**Crystals of space group P4/mmm: transverse speed of sound and elastic constant C11**

The numbers below are calculated, not measured. They give transverse speed of sound and elastic constant C11 for 12 crystals of space group P4/mmm, from PET-MAD-S 1.6 runs in UPET 0.3.1.

```
crystal     transverse speed of sound (km/s)  C11 (GPa)
K2TaSbO6                               4.515        401
VMoC2                                  4.399        441
YInN2                                  3.913        322
Ba2InSbO6                              3.406        275
TaNbGe2                                2.326        222
NaLiBr2                                2.110         43
Zr2TiZn                                2.004        125
LuIn2Ge                                1.795        120
InPt6Bi                                1.780        234
InPt6Sb                                1.761        230
InPt6As                                1.455        219
La2MgCdAg4                             0.702         63
```

There is a rough trend. A higher elastic constant C11 mostly comes with a higher transverse speed of sound. Compare InPt6Sb with NaLiBr2. InPt6Sb has a higher elastic constant C11 (230 GPa against 43 GPa). Its transverse speed of sound, though, is lower: 1.761 km/s against 2.110 km/s.